## Crystals of space group Cmcm, calculated mean nearest-neighbour distance and formation energy

Values of mean nearest-neighbour distance and formation energy for 14 crystals of space group Cmcm follow. They were calculated with PBE+D3(BJ) in the unnamed code. The mean atomic mass is not calculated but follows from the formula.

| crystal | mean atomic mass (u) | mean nearest-neighbour distance (Å) | formation energy (eV/atom) |
|---|---|---|---|
| ZrI5 | 121 | 3.02 | −0.952 |
| HfTe5 | 136 | 2.89 | −0.415 |
| Ta2PdSe5 | 108 | 2.55 | −0.665 |
| NbCl5 | 45 | 2.48 | −0.942 |
| NbW3S8 | 75 | 2.41 | −1.014 |
| VBiSe4 | 96 | 2.36 | −0.257 |
| ZrP5 | 41 | 2.33 | −0.496 |
| SnPbO3 | 75 | 2.18 | −1.469 |
| K2AuF5 | 46 | 2.15 | −1.941 |
| PbGeO3 | 66 | 2.06 | −1.382 |
| AgO2 | 47 | 2.03 | 0.393 |
| SiPbO3 | 57 | 1.96 | −1.857 |
| Li2AuF5 | 38 | 1.88 | −1.948 |
| NiO2 | 30 | 1.85 | −0.495 |

Crystals with a larger mean nearest-neighbour distance mostly have a higher mean atomic mass. Compared with SnPbO3, NbCl5 has the larger mean nearest-neighbour distance (2.48 Å against 2.18 Å), yet its mean atomic mass of 45 u is lower than the 75 u of SnPbO3. Likewise, ZrP5 has a larger mean nearest-neighbour distance than SiPbO3 (2.33 Å against 1.96 Å), and its mean atomic mass (41 u) is nonetheless lower than that of SiPbO3 (57 u). With mean nearest-neighbour distance values of 2.36 Å and 2.33 Å, VBiSe4 and ZrP5 are close, yet their mean atomic mass differs clearly: 96 u against 41 u. The mean nearest-neighbour distance ranges from 1.85 Å for NiO2 to 3.02 Å for ZrI5.